Here we look at 9 selenium vacancies. For each of them the table gives the defect formation energy and gap between filled and empty levels, calculated with LDA in VASP.

| crystal | crystal structure | defect | defect formation energy (eV) | gap between filled and empty levels (eV) |
|---|---|---|---|---|
| Mg4Se3S | R3m | Se vacancy (site 2 of 3), cell of 31 atoms | 3.956 | 1.43 |
| Pb4Te3Se | R-3m | Se vacancy, cell of 31 atoms | 2.294 | 0.00 |
| Sb4Te3Se3 | Cm | Se vacancy (site 3 of 3), cell of 29 atoms | 1.879 | 0.00 |
| GeSeS | – | Se vacancy, sheet, cell of 35 atoms | 0.064 | 0.00 |
| Bi3Sb3Te5Se4 | – | Se vacancy (next to 2 Bi and 4 Sb), sheet, cell of 29 atoms | 1.972 | 0.00 |
| MgZnCd4Se6 | Pm | Se vacancy (site 2 of 6), cell of 23 atoms | 2.705 | 1.31 |
| K2Se | antifluorite | Se vacancy, cell of 23 atoms | 3.935 | 0.59 |
| Mg3Cd5Te6Se2 | R3m | Se vacancy (next to 4 Cd), cell of 47 atoms | 2.686 | 0.96 |
| ZnGa2Se2S2 | Cmm2 | Se vacancy, cell of 27 atoms | 2.469 | 1.17 |

The Se vacancy in Mg4Se3S and the Se vacancy in K2Se have nearly the same defect formation energy (3.956 eV and 3.935 eV), but clearly different gaps between filled and empty levels: 1.43 eV and 0.59 eV. There is a tendency in the table for the gap between filled and empty levels to be larger where the defect formation energy is higher. We should not read too much into this tendency. For the Se vacancy in K2Se the defect formation energy is 3.935 eV and for the Se vacancy in ZnGa2Se2S2 it is 2.469 eV, so the Se vacancy in K2Se has the higher defect formation energy. Its gap between filled and empty levels, however, is smaller, at 0.59 eV against 1.17 eV. The 3 crystals that contain magnesium have a mean gap between filled and empty levels of 1.23 eV, while the others average 0.29 eV.